## Computed band gap and lattice parameter a of crystals of space group I-42m that contain sulfur

We calculated band gap and lattice parameter a for 7 crystals of space group I-42m that contain sulfur. The method was PBEsol. The program was GPAW 26.7.0. The results are listed below.

| crystal | band gap (eV) | a (Å) |
|---|---|---|
| VCu3S4 | 0.00 | 5.2060 |
| GaCd2CuS4 | 0.59 | 5.5247 |
| Cu2HgSnS4 | 0.00 | 5.5503 |
| MnAg2SnS4 | 0.00 | 5.5652 |
| GaCd2AuS4 | 0.29 | 5.7182 |
| GaCd2AgS4 | 0.84 | 5.7492 |
| Hf3TiS8 | 0.62 | 6.0950 |

- Where the lattice parameter a is larger, the band gap is usually larger too.
- Compare MnAg2SnS4 with GaCd2CuS4. The lattice parameter a of MnAg2SnS4, 5.5652 Å, is larger than the 5.5247 Å of GaCd2CuS4. The band gap of MnAg2SnS4, 0.00 eV, is smaller than the 0.59 eV of GaCd2CuS4. This goes against the tendency.
- The series GaCd2CuS4 0.59 eV, GaCd2AgS4 0.84 eV, GaCd2AuS4 0.29 eV replaces one element by the next one down its group. The band gap does not follow a single direction.
- The mean band gap is 0.57 eV for the 3 crystals that contain cadmium. For the remaining crystals it is 0.15 eV.
- Compare GaCd2CuS4 with Cu2HgSnS4. Their lattice parameters a nearly match, at 5.5247 Å and 5.5503 Å. Their band gaps do not, at 0.59 eV and 0.00 eV.